Below are band gaps of 8 crystals of space group Imm2. None of the values is measured. They were computed in GPAW with PBEsol. Structure relaxation used a different method: r2SCAN. The formula determines the mean atomic mass. No calculation was involved.

```
crystal     mean atomic mass (u)  band gap (eV)
GePb5C4                    115.7          0.000
GaIn2SbAs2                  95.2          0.000
Al2InSbAs2                  73.4          0.408
Ga3As2P                     65.0          0.867
Ag2GeS3                     64.1          0.000
SrCaHf2O6                   58.1          4.072
SrCaZr2O6                   40.6          3.659
SrCaTi2O6                   31.9          2.137
```

Down one group: SrCaTi2O6 2.137 eV, SrCaZr2O6 3.659 eV, SrCaHf2O6 4.072 eV. The band gap rises at each step. The band gap and the mean atomic mass tend to move in opposite directions. Crystals with a larger band gap mostly have a lower mean atomic mass. Al2InSbAs2 and Ag2GeS3 form an exception. Al2InSbAs2 has a larger band gap (0.408 eV against 0.000 eV). Its mean atomic mass is higher all the same (73.4 u against 64.1 u). One more case is SrCaHf2O6 against SrCaTi2O6. For band gap, SrCaHf2O6 has 4.072 eV and SrCaTi2O6 has 2.137 eV. For mean atomic mass, SrCaHf2O6 has 58.1 u and SrCaTi2O6 has 31.9 u. SrCaHf2O6 thus combines the larger band gap with the higher mean atomic mass. A mean band gap of 3.289 eV holds for the 3 crystals that contain calcium. The remaining ones average 0.255 eV. The results do not establish that every crystal can be made. Some exist only on paper.